Table of distance to the site's neighbours and change in volume per atom for point defects in crystals that contain titanium

Calculated with HSE12s in the unnamed code, the distance to the site's neighbours and change in volume per atom of 13 point defects in crystals that contain titanium are set out below.

```
crystal     crystal structure                      defect  mean distance to neighbours (Å)  change in volume (%)
Ti2InN               P6_3/mmc  Sn-doped, cell of 32 atoms                             2.99                -0.134
Ti2Pd                  I4/mmm  Nb-doped, cell of 27 atoms                             2.96                 0.750
TiAg                   P4/nmm  Hf-doped, cell of 32 atoms                             2.92                 1.107
Ti2GaC               P6_3/mmc  Si-doped, cell of 32 atoms                             2.91                -0.879
Ti3In                P6_3/mmc  Ga-doped, cell of 24 atoms                             2.87                -1.511
Ti4AlRu5               P4/mmm                    12.5% Hf                             2.85                 1.941
TiIr3              Cu3Au type  Hf-doped, cell of 32 atoms                             2.75                 1.008
TiS                   WC type  Zr-doped, cell of 36 atoms                             2.52                 1.370
Ti4Co7Ge6               Im-3m                    16.7% Sb                             2.51                 4.417
TiN                 rock salt  Ba-doped, cell of 54 atoms                             2.39                 4.213
Ba3TiTa2O9              P-3m1   S-doped, cell of 45 atoms                             2.32                 2.647
Ti4O5                    I4/m                    6.25% Cd                             2.20                 2.929
LaTiO3                   Pnma                     8.33% F                             2.18                 2.163
```

At 4.417 %, the change in volume per atom of Ti4Co7Ge6 with 16.7% Sb is the largest in the table. The change in volume per atom of Ga-doped Ti3In, at -1.511 %, is the smallest. Where the distance to the site's neighbours is larger, the change in volume per atom is generally smaller. One departure from the tendency involves Ti4Co7Ge6 with 16.7% Sb and LaTiO3 with 8.33% F. Although Ti4Co7Ge6 with 16.7% Sb has the larger distance to the site's neighbours of the two, at 2.51 Å against 2.18 Å, its change in volume per atom of 4.417 % is larger than the 2.163 % of LaTiO3 with 8.33% F. A nearly identical distance to the site's neighbours need not mean a similar change in volume per atom, as Ga-doped Ti3In (2.87 Å, -1.511 %) and Ti4AlRu5 with 12.5% Hf (2.85 Å, 1.941 %) show.